We take 13 crystals that contain gold and compare their mean nearest-neighbour distance, Fermi velocity and formation energy, calculated with PBE+D3(BJ) using CP2K.

| crystal | mean nearest-neighbour distance (Å) | mean Fermi velocity (×10⁵ m/s) | formation energy (eV/atom) |
|---|---|---|---|
| AlAuO2 (P4/mmm) | 2.014 | 2.15 | -1.072 |
| GaAuO2 (P4mm) | 2.071 | 2.24 | -0.359 |
| InAuO2 (P4mm) | 2.225 | 2.25 | -0.274 |
| AgAu2Ge (P-6m2) | 2.699 | 8.19 | 0.155 |
| AgAu2Sn (P-6m2) | 2.753 | 7.83 | 0.059 |
| InAgAu2 (P-6m2) | 2.760 | 10.28 | 0.009 |
| AgAu2Sb (P-6m2) | 2.777 | 8.18 | 0.115 |
| AgAu2Bi (P-6m2) | 2.780 | 8.52 | 0.122 |
| MgAuSn (half-Heusler) | 2.797 | 10.58 | -0.386 |
| AuSn (NiAs type) | 2.839 | 11.37 | -0.144 |
| InAu (R-3m) | 2.850 | 12.80 | -0.113 |
| InAu (P4/mmm) | 2.918 | 13.14 | -0.108 |
| SrAu2 (P6/mmm) | 2.944 | 8.21 | -0.655 |

A larger mean nearest-neighbour distance usually comes with a higher Fermi velocity here, with some exceptions. Compare SrAu2 and MgAuSn. The mean nearest-neighbour distance of SrAu2 is larger (2.944 Å against 2.797 Å), but its Fermi velocity is lower (8.21 ×10⁵ m/s against 10.58 ×10⁵ m/s). The highest Fermi velocity belongs to InAu (P4/mmm), at 13.14 ×10⁵ m/s, and the lowest Fermi velocity to AlAuO2, at 2.15 ×10⁵ m/s.